## Computed band gaps of selected crystals that contain platinum

The table lists the band gaps of 10 crystals that contain platinum, calculated with HSE06 in the unnamed code. The calculations used crystal structures that had been relaxed with PBE+D3(BJ). Mean atomic masses were computed from the formula of each crystal and are not results of the calculations.

<table>
<tr><th>crystal</th><th>mean atomic mass (u)</th><th>band gap (eV)</th></tr>
<tr><td>Pt2Se3S (P3m1)</td><td>109.9</td><td>0.00</td></tr>
<tr><td>TiPtSe3S (P3m1)</td><td>85.3</td><td>0.00</td></tr>
<tr><td>PtTeS (P-6m2)</td><td>118.2</td><td>0.00</td></tr>
<tr><td>PtSeS (P3m1)</td><td>102.0</td><td>0.00</td></tr>
<tr><td>HfPtTe4 (P2/m)</td><td>147.3</td><td>0.00</td></tr>
<tr><td>HfPtSe4 (P2/m)</td><td>114.9</td><td>0.52</td></tr>
<tr><td>TiPtS4 (P2/m)</td><td>61.9</td><td>0.91</td></tr>
<tr><td>HfPtS4 (P2/m)</td><td>83.6</td><td>1.34</td></tr>
<tr><td>PtSnS4 (P2/m)</td><td>73.7</td><td>1.35</td></tr>
<tr><td>HfPt3S8 (C2/m)</td><td>85.0</td><td>1.42</td></tr>
</table>

The series HfPtS4 1.34 eV, HfPtSe4 0.52 eV, HfPtTe4 0.00 eV differs only in one element, taken from successive periods of the same group. The band gap decreases throughout. In general, the band gap is smaller where the mean atomic mass is higher. HfPtSe4 and TiPtSe3S do not follow this trend. HfPtSe4 has the higher mean atomic mass (114.9 u against 85.3 u), but its band gap is larger (0.52 eV against 0.00 eV). Grouping the table by whether the crystals contain selenium gives a mean band gap of 0.13 eV for those 4 crystals and 0.84 eV for the others.